# Calculated longitudinal speed of sound and Debye temperature for crystals of three elements

Using UPET 0.3.1 and PET-OMat-S, the longitudinal speed of sound and Debye temperature were calculated for 8 crystals of three elements, as listed in the table below.

<table>
<tr><th>crystal</th><th>structure</th><th>longitudinal speed of sound (km/s)</th><th>elastic Debye temperature (K)</th></tr>
<tr><td>Ta2Nb3Mo</td><td>P-3m1</td><td>4.36</td><td>188.6</td></tr>
<tr><td>FePdPt2</td><td>Pmmm</td><td>3.49</td><td>320.0</td></tr>
<tr><td>Ti3GeO8</td><td>C2</td><td>7.70</td><td>364.8</td></tr>
<tr><td>ErSbO4</td><td>I-4m2</td><td>5.65</td><td>374.8</td></tr>
<tr><td>Al2Co5Cu3</td><td>Pm</td><td>5.53</td><td>414.0</td></tr>
<tr><td>Al3RhN</td><td>Pm-3m</td><td>6.70</td><td>428.5</td></tr>
<tr><td>InBO3</td><td>R-3c</td><td>6.77</td><td>545.1</td></tr>
<tr><td>Sc4AlN5</td><td>I4/m</td><td>9.73</td><td>875.7</td></tr>
</table>

Sc4AlN5 has the highest longitudinal speed of sound in the table, at 9.73 km/s, and FePdPt2 the lowest, at 3.49 km/s. The Debye temperature mostly rises along with the longitudinal speed of sound.

It does not hold for Ti3GeO8 and Al2Co5Cu3. Here the crystal with the higher longitudinal speed of sound, Ti3GeO8 (7.70 km/s against 5.53 km/s), is also the one whose Debye temperature is lower (364.8 K against 414.0 K). For the 3 crystals that contain aluminium, the mean longitudinal speed of sound is 7.32 km/s, while the other crystals average 5.59 km/s.